Calculations with MS2 in VASP 6.6.1 gave the density and effective hole mass of 8 crystals that contain germanium, which are listed in the table. Unlike the other columns, the mean atomic mass came directly from the formula of each crystal.

| crystal | structure | density (g/cm³) | hole mass (mₑ) | mean atomic mass (u) |
|---|---|---|---|---|
| Si3GeSn2 | Imm2 | 4.3 | 0.15 | 65.72 |
| Si5GeSnC5 | R3 | 4.3 | 0.61 | 32.65 |
| Mg2GeO4 | spinel | 4.3 | 0.88 | 26.46 |
| SiGe3O8 | Immm | 5.7 | 1.29 | 31.16 |
| Ge3SnO8 | Immm | 6.3 | 1.35 | 38.72 |
| ZrGeO4 | Pmn2_1 | 5.6 | 1.79 | 37.98 |
| HfGeO4 | I4_1/amd | 7.6 | 2.38 | 52.52 |
| HfGeO4 | I-4m2 | 7.1 | 3.48 | 52.52 |

HfGeO4 (I-4m2) came out with the largest effective hole mass (3.48 mₑ), while Si3GeSn2 had the smallest (0.15 mₑ). Where the effective hole mass was larger, the density was mostly higher too. ZrGeO4 and SiGe3O8 did not fit this. The effective hole mass of ZrGeO4 was larger (1.79 mₑ against 1.29 mₑ), but its density, 5.6 g/cm³, was lower than the 5.7 g/cm³ of SiGe3O8. The mean effective hole mass was 0.68 mₑ for the 3 crystals that contain silicon and 1.98 mₑ for the rest.